**Density, volume per atom and band gap for crystals that contain selenium**

The table lists the density, volume per atom and band gap of 10 crystals that contain selenium, calculated with r2SCAN+rVV10 in the unnamed plane-wave code. Mean atomic mass is taken from the formula, not from the calculations.

\begin{tabular}{lrrrrr}
\hline
crystal & structure & mean atomic mass (u) & density (g/cm³) & volume per atom (Å³) & band gap (eV) \\
\hline
Re2W2Te7Se & P3m1 & 143 & 9.384 & 25.250 & 0.000 \\
HgPbSe2 & P3m1 & 141 & 7.013 & 33.490 & 0.688 \\
Ga2TeSe & P6\_3mc & 87 & 5.226 & 27.485 & 0.887 \\
GaIn3Se3S & Pm & 85 & 5.191 & 27.318 & 0.937 \\
MoSe2 & R3m & 85 & 6.807 & 20.644 & 1.002 \\
W4Te5Se3 & Cm & 134 & 9.319 & 23.912 & 1.004 \\
WMoSe4 & Pmma & 99 & 7.977 & 20.667 & 1.005 \\
Ge2Sn2Se3S & Pm & 81 & 5.454 & 24.803 & 1.017 \\
Ge2SeS & Pm & 64 & 4.729 & 22.499 & 1.165 \\
Mg2PbSe2S & P-3m1 & 74 & 5.578 & 22.118 & 1.328 \\
\hline
\end{tabular}

Where the density is higher, the mean atomic mass is usually higher too. One case against the trend: for Mg2PbSe2S the density is 5.578 g/cm³ and the mean atomic mass is 74 u, for GaIn3Se3S the density is 5.191 g/cm³ and the mean atomic mass is 85 u. The higher density here comes with the lower mean atomic mass. Volume per atom 27.318 Å³ for GaIn3Se3S, 22.118 Å³ for Mg2PbSe2S. This difference accounts for the lower density of GaIn3Se3S, whose atoms are heavier.